This table holds density, band gap, effective electron mass and mean nearest-neighbour distance for 6 crystals of space group R-3m that contain oxygen. The calculations used vdW-DF-cx as implemented in SIESTA.

| crystal | density (g/cm³) | band gap (eV) | electron mass (mₑ) | mean nearest-neighbour distance (Å) |
|---|---|---|---|---|
| Mg3Zn2O5 | 4.846 | 2.85 | 0.29 | 2.1256 |
| LaCuO2 | 5.381 | 2.56 | 0.74 | 1.9712 |
| Ba2CuO2F | 5.007 | 2.30 | 0.90 | 2.2413 |
| AlCuO2 | 5.055 | 1.89 | 0.63 | 1.8815 |
| CuRhO2 | 7.045 | 0.68 | 0.50 | 1.8959 |
| Cu3AgO2 | 6.502 | 0.65 | 0.78 | 1.8924 |

The density is highest for CuRhO2, with 7.045 g/cm³, and lowest for Mg3Zn2O5, with 4.846 g/cm³. In most cases, the crystal with the higher density has the smaller band gap. The trend fails for LaCuO2 and Ba2CuO2F. LaCuO2 has the higher density of the two, 5.381 g/cm³ against 5.007 g/cm³. Still, its band gap is larger, at 2.56 eV against 2.30 eV.